The table lists Debye temperature, volume per atom, Poisson's ratio and Young's modulus for 10 crystals of space group Cmmm. All values were obtained from PET-MAD-S 1.6 calculations in UPET 0.3.1.

```
crystal    elastic Debye temperature (K)  volume per atom (Å³)  Poisson's ratio  Young's modulus (GPa)
InAg2Sn                            151.0                 20.94           0.3952                   37.9
Zn6Te5Se                           247.3                 22.84           0.2608                   76.2
Mg6Te5Se                           289.3                 25.45           0.2237                   76.5
CaZnCu4                            336.1                 15.12           0.2993                  106.9
Nb3Cu                              297.4                 16.57           0.3635                  119.6
V5Al                               440.9                 13.66           0.3343                  151.6
VMoGe4                             539.9                 14.66           0.1544                  311.0
ZrHf3N4                            478.1                 11.76           0.2560                  327.1
Ti2NbVN4                           699.1                  9.59           0.2980                  331.5
Ta2Nb2CN3                          506.5                 10.94           0.3017                  339.6
```

The largest volume per atom in the table belongs to Mg6Te5Se (25.45 Å³), the smallest to Ti2NbVN4 (9.59 Å³). Crystals with a larger volume per atom tend to have a lower Young's modulus. An exception is Mg6Te5Se, whose volume per atom of 25.45 Å³ exceeds that of InAg2Sn (20.94 Å³), yet whose Young's modulus (76.5 GPa) is higher than that of InAg2Sn (37.9 GPa). A mean volume per atom of 10.76 Å³ is found for the 3 crystals that contain nitrogen. The remaining crystals average 18.46 Å³.